**Crystals of space group C2/m: shear modulus, bulk modulus and band gap**

I calculated the shear modulus, bulk modulus and band gap of 17 crystals of space group C2/m with PBEsol, using the unnamed plane-wave code, and the values are collected in the table below.

| crystal | shear modulus (GPa) | bulk modulus (GPa) | band gap (eV) |
|---|---|---|---|
| TiNb2N3 | 161.99 | 323 | 0.0 |
| Zr2Cr2ReW | 76.73 | 222 | 0.0 |
| Zr2Ta2ReW | 77.99 | 205 | 0.0 |
| Zr2V2ReW | 65.01 | 203 | 0.0 |
| Zr2Nb2ReW | 70.14 | 195 | 0.0 |
| Mg4NiO5 | 117.40 | 168 | 1.4 |
| Al2GaInCu4O8 | 62.84 | 164 | 1.2 |
| Ga4Ru3 | 38.25 | 137 | 0.0 |
| Co2NiCuSn4 | 51.82 | 125 | 0.0 |
| LaGaO3 | 46.28 | 124 | 2.5 |
| Sc2Sn2O7 | 39.45 | 117 | 2.8 |
| CdSn5S6 | 25.61 | 59 | 0.0 |
| Ac4AsPH4Br2 | 38.57 | 56 | 1.3 |
| In5Ag2 | 5.03 | 55 | 0.0 |
| LiTa2AgTe6 | 28.45 | 54 | 0.0 |
| CaMgSe2 | 12.47 | 44 | 2.1 |
| In2IBr | 9.84 | 21 | 0.8 |

Of all the crystals here, TiNb2N3 has the highest bulk modulus, 323 GPa, and In2IBr the lowest bulk modulus, 21 GPa. There is a loose tendency for crystals with a higher bulk modulus to have a higher shear modulus too. One case that goes against this is Zr2Cr2ReW and Mg4NiO5: Zr2Cr2ReW has the higher bulk modulus of the two (222 GPa against 168 GPa), yet its shear modulus of 76.73 GPa is lower than the 117.40 GPa of Mg4NiO5. A further case is Ga4Ru3 compared with LaGaO3. With 137 GPa against 124 GPa, Ga4Ru3 has a higher bulk modulus, though its shear modulus is lower, at 38.25 GPa for Ga4Ru3 and 46.28 GPa for LaGaO3. I don't see a consistent direction for the bulk modulus down the group: Zr2V2ReW 203 GPa, Zr2Nb2ReW 195 GPa, Zr2Ta2ReW 205 GPa.